Crystals of space group R-3m and their calculated mean nearest-neighbour distance and bulk modulus

For this numerical experiment the mean nearest-neighbour distance and bulk modulus of 16 crystals of space group R-3m were calculated with PBEsol, using VASP 6.6.1, and the results are collected in the following table.

```
crystal,mean nearest-neighbour distance (Å),bulk modulus (GPa)
K4PdPt,3.252,14.68
KLuTe2,3.130,31.01
CsBiSe2,3.106,35.04
Mg,3.166,37.79
Bi4S3,2.869,42.62
Mg6Sb3As,2.732,43.31
AlCd,2.948,69.18
RhPb,2.782,127.05
TaNiSi4,2.349,162.19
Y3InN4,2.394,172.28
Ta2Nb3,2.801,194.09
YScAl2N4,2.164,213.79
ScZr2B6,2.046,234.55
Si5PbN8,1.856,251.62
ZrNb2B6,2.010,283.73
Ta2MoB6,1.970,316.69
```

On the whole, the mean nearest-neighbour distance is smaller where the bulk modulus is higher, even if not every pair of crystals follows this pattern. Not all crystals follow the trend, as Ta2Nb3 and Mg6Sb3As show. The bulk modulus is higher for Ta2Nb3 (194.09 GPa versus 43.31 GPa), but the mean nearest-neighbour distance of Ta2Nb3, 2.801 Å, is larger than that of Mg6Sb3As, 2.732 Å.

The bulk modulus of Ta2MoB6, 316.69 GPa, is the highest in the set, whereas that of K4PdPt, 14.68 GPa, is the lowest. If only the 3 crystals that contain boron are considered, the average bulk modulus is 278.32 GPa, whereas the other crystals give an average of 107.28 GPa.